## Computed maximum shift of a host atom and defect formation energy for a set of point defects in crystals that contain cobalt

We calculate the maximum shift of a host atom and defect formation energy of 8 point defects in crystals that contain cobalt with PET-OMat-S, using UPET, and collect the results in the table below.

| crystal | crystal structure | defect | max. shift of a host atom (Å) | defect formation energy (eV) |
|---|---|---|---|---|
| CoNi3Si4 | Pm | Ni vacancy (site 1 of 3), cell of 31 atoms | 0.20 | 2.1 |
| FeCo8Ni3 | P-31m | Co-on-Ni antisite (site 2 of 2), cell of 36 atoms | 0.01 | 0.0 |
| TaCo6W | P4/mmm | Co vacancy (next to 8 Co and 4 Ta), −3.6% biaxial strain in the (001) plane, cell of 31 atoms | 0.10 | 1.2 |
| AlCo | R-3m | Al-on-Co antisite, cell of 32 atoms | 0.11 | 0.8 |
| CoNiCu | I4mm | Co vacancy, cell of 26 atoms | 0.05 | 1.3 |
| CoNiSi4 | R-3m | Si vacancy (next to 1 Co and 3 Ni), cell of 35 atoms | 0.08 | 1.7 |
| CoPd | R-3m | N interstitial, cell of 33 atoms | 0.14 | 0.8 |
| LiScCoH5 | P4/nmm | H vacancy (3-fold site), cell of 31 atoms | 2.12 | 0.4 |

This set of crystals shows no clear link between maximum shift of a host atom and defect formation energy. The defect formation energy is highest for the Ni vacancy in CoNi3Si4, at 2.1 eV, and lowest for the Co-on-Ni antisite in FeCo8Ni3, at 0.0 eV.

The defects here are neutral, and the pure elements serve as the reference for the exchanged atoms.